### A table of crystals that contain niobium with their basal-plane Drude plasma energy and c-axis product of resistivity and mean free path

The table covers 8 crystals that contain niobium. Its columns give the basal-plane Drude plasma energy and c-axis product of resistivity and mean free path, computed with PBEsol in VASP 6.6.1.

\begin{tabular}{lrr}
\hline
crystal & basal-plane Drude plasma energy (eV) & c-axis product of resistivity and mean free path (×10⁻¹⁶ Ω m²) \\
\hline
NbRe2 (I4/mmm) & 8.23 & 6.80 \\
Zr2NbN3 (P-3m1) & 8.17 & 8.09 \\
NbVMo2 (P4/mmm) & 8.05 & 5.97 \\
TaNbC2 (R-3m) & 7.48 & 8.55 \\
NbVBC (P3m1) & 5.86 & 7.70 \\
HfNbN (P4/nmm) & 5.15 & 17.17 \\
NbMoSi4 (P4/mmm) & 4.16 & 51.53 \\
NbSnC2 (R3m) & 3.39 & 12.54 \\
\hline
\end{tabular}

On the whole, a crystal with a higher basal-plane Drude plasma energy has a smaller c-axis product of resistivity and mean free path. This is a tendency, not a law. NbRe2 is an exception. Its basal-plane Drude plasma energy is higher than that of NbVMo2 (8.23 eV against 8.05 eV). Yet its c-axis product of resistivity and mean free path is larger: 6.80 ×10⁻¹⁶ Ω m² against 5.97 ×10⁻¹⁶ Ω m².